Calculations with BLYP in VASP 6.6.1 supply the band gaps of 6 crystals that contain lutetium, which the following table sets side by side. We take the structures as relaxed with PBEsol and do not relax them again. The mean atomic mass is simple arithmetic on the formula, not an output of the calculations. Calculations like these say nothing about whether each crystal can be made, and some of the crystals are purely theoretical.

| crystal | structure | band gap (eV) | mean atomic mass (u) |
|---|---|---|---|
| Lu4CdPt | F-43m | 0.00 | 167.9 |
| Lu4CdPd | F-43m | 0.00 | 153.1 |
| Lu4CdNi | F-43m | 0.00 | 145.2 |
| Lu4ScAl2GaO12 | R3 | 4.04 | 53.0 |
| LuScZr2O7 | Imma | 2.19 | 46.8 |
| LuZr2AlO7 | Imma | 1.23 | 45.1 |

The table shows an opposing tendency: a higher mean atomic mass usually goes with a smaller band gap. The trend does not hold for Lu4ScAl2GaO12 and LuZr2AlO7. The mean atomic mass of Lu4ScAl2GaO12 (53.0 u) exceeds that of LuZr2AlO7 (45.1 u), while the band gap of Lu4ScAl2GaO12 (4.04 eV) is larger than the 1.23 eV of LuZr2AlO7.